# Band gap, mean nearest-neighbour distance, electron affinity and ionisation energy of single layers

The band gap, mean nearest-neighbour distance, electron affinity and ionisation energy shown here were calculated for 6 single layers with CP2K at the PBEsol level.

```
crystal	band gap (eV)	mean nearest-neighbour distance (Å)	electron affinity (eV)	ionisation energy (eV)
ZrSe2	0.29	2.685	5.3	5.56
CdSe	0.41	2.744	4.8	5.21
P	0.66	2.226	4.6	5.26
AlAs	1.19	2.363	4.2	5.37
TaReSe2S2	1.24	2.435	4.1	5.38
CuF2	1.74	1.920	5.8	7.51
```

Most crystals with a larger band gap have a smaller mean nearest-neighbour distance, with some exceptions. The trend does not always hold. TaReSe2S2 has a larger band gap than P (1.24 eV against 0.66 eV), yet its mean nearest-neighbour distance is larger: 2.435 Å compared with 2.226 Å.

Crystals that contain selenium, 3 in number, average 0.65 eV in band gap, compared with 1.20 eV for the rest. No crystal in the table exceeds the band gap of CuF2, 1.74 eV, and none falls below that of ZrSe2, 0.29 eV.